The table below covers 11 films with (100) faces. Its columns give the mean nearest-neighbour distance and surface energy. None of these values was measured. They come from MACE-MPA-0 calculations in MACE.

| crystal | crystal structure | film | mean nearest-neighbour distance (Å) | surface energy (J/m²) |
|---|---|---|---|---|
| LaSbTe(100) | P4/nmm | 4.4 Å | 3.055 | 0.475 |
| TiAgPd2(100) | Pmmn | 6.9 Å | 2.704 | 1.331 |
| NbMnGe4(100) | C2/m | 12.6 Å | 2.644 | 0.781 |
| NbV(100) | Cmmm | 6.4 Å | 2.618 | 2.220 |
| TiTaSi3Ge(100) | C2 | 8.4 Å | 2.577 | 1.752 |
| Pd2TeSe3(100) | P2_1 | 18.9 Å | 2.555 | 0.216 |
| TaVN2(100) | Imm2 | 7.1 Å | 2.039 | 2.001 |
| Si5C(100) | Imm2 | 7.1 Å | 2.028 | 1.126 |
| MgZnO2(100) | Pmn2_1 | 9.9 Å | 1.951 | 1.123 |
| Al2O3(100) | C2/m | 11.5 Å | 1.802 | 0.632 |
| TaSi2BiO8(100) | I-4m2 | 6.9 Å | 1.739 | 0.502 |

The highest surface energy belongs to NbV(100) (2.220 J/m²). The lowest surface energy belongs to Pd2TeSe3(100) (0.216 J/m²). The surface energy and the mean nearest-neighbour distance do not follow each other in any clear way in this set.